Computed minimum optical phonon frequency and lattice parameter a for crystals with the cubic Laves structure

Calculated values of minimum optical phonon frequency and lattice parameter a for 11 crystals with the cubic Laves structure are collected in the table. All calculations used PET-OMAD-S and were run in UPET.

```
crystal	min. optical phonon at Γ (cm⁻¹)	a (Å)
HfCo2	108.4	6.77
V2Mo	169.2	6.91
ZrV2	132.5	7.25
CaPd2	53.8	7.61
SrRh2	71.0	7.61
SrPd2	81.6	7.78
BaPd2	83.4	7.93
SrAl2	127.2	8.19
LaSc2	-134.8	8.89
CsSb2	24.8	9.24
NaBi2	15.3	9.26
```

The minimum optical phonon frequency broadly decreases as the lattice parameter a increases across the table. SrAl2 is an exception: its lattice parameter a is larger than that of CaPd2 (8.19 Å against 7.61 Å), yet its minimum optical phonon frequency is higher (127.2 cm⁻¹ against 53.8 cm⁻¹). At the top of the minimum optical phonon frequency scale stands V2Mo with 169.2 cm⁻¹, at the bottom LaSc2 with -134.8 cm⁻¹. Along the series CaPd2 53.8 cm⁻¹, SrPd2 81.6 cm⁻¹, BaPd2 83.4 cm⁻¹, only one element changes, moving down a group, and the minimum optical phonon frequency rises at each step. A negative number among the tabulated phonon frequencies stands for an imaginary mode. Such a mode signals that this form of the structure is not stable.